## Computed effective hole mass, minimum direct gap and effective electron mass for crystals of space group Pmm2

Listed here are 6 crystals of space group Pmm2 together with their effective hole mass, minimum direct gap and effective electron mass, which were computed with LDA using SIESTA. The geometries were taken from an earlier relaxation with PBE+D3(BJ). The mean atomic mass is fixed by the formula of each crystal and is therefore not a calculated quantity.

```
crystal    hole mass (mₑ)  minimum direct gap (eV)  electron mass (mₑ)  mean atomic mass (u)
TaReMo2S8             0.7                    1.402                0.61                 67.96
HfTi2GeO8             2.3                    2.106                0.57                 39.57
ZrHfSi2O8             2.8                    2.853                0.40                 37.82
Ti2BrN2Cl             0.3                    0.505                0.27                 39.85
ZrHfGe2O8             1.6                    0.889                0.26                 45.25
ZrGe2SnO8             1.7                    0.678                0.22                 40.27
```

The minimum direct gap is largest for ZrHfSi2O8, at 2.853 eV, and smallest for Ti2BrN2Cl, at 0.505 eV. In general, a larger minimum direct gap goes along with a larger effective hole mass in this set.

TaReMo2S8 and ZrGe2SnO8 go against this: TaReMo2S8 has the larger minimum direct gap of the two (1.402 eV against 0.678 eV), yet its effective hole mass is smaller (0.7 mₑ against 1.7 mₑ). A mean minimum direct gap of 1.949 eV is found for the 3 crystals that contain hafnium, against 0.862 eV for all other entries.